# Table of mean nearest-neighbour distance and formation energy for crystals that contain magnesium

VASP calculations with PBEsol supplied the mean nearest-neighbour distance and formation energy of the 15 crystals that contain magnesium tabulated below.

```
crystal               mean nearest-neighbour distance (Å)  formation energy (eV/atom)
Mg2SnF6 (P-62m)                                      2.05                     -2.9796
Mg2HfTiO6 (Fm-3m)                                    2.09                     -2.6680
Mg3Zn2SnO6 (Cm)                                      1.99                     -2.0005
MgSb2O6 (P4_2/mnm)                                   2.00                     -1.8844
LiMg2Ag3C4O12 (P1)                                   1.54                     -1.5196
MgCd3O4 (Amm2)                                       2.08                     -1.4021
MgCd2HgO4 (R3m)                                      2.11                     -1.1995
Mg4TeSe3 (R3m)                                       2.59                     -1.0997
CaMgPt6O8 (Pm-3)                                     2.09                     -1.0274
Mg2ZnCdS4 (P4mm)                                     2.55                     -0.9868
MgCo6Si6 (P6/mmm)                                    2.34                     -0.5669
MgCd4Hg3Se4S4 (P3m1)                                 2.54                     -0.5196
MgAg2SiSe4 (I-42m)                                   2.41                     -0.4706
MgZnNi (Imma)                                        2.56                     -0.2736
LiMg2Ag3 (P-3m1)                                     2.78                     -0.2308
```

The mean nearest-neighbour distance and the formation energy mostly rise together in this table. Mg4TeSe3 runs against this tendency: its mean nearest-neighbour distance of 2.59 Å is larger than that of MgAg2SiSe4 (2.41 Å), yet its formation energy, -1.0997 eV/atom, is lower than the -0.4706 eV/atom of MgAg2SiSe4. Close in mean nearest-neighbour distance at 2.05 Å and 2.09 Å, Mg2SnF6 and CaMgPt6O8 stand well apart in formation energy, at -2.9796 eV/atom and -1.0274 eV/atom.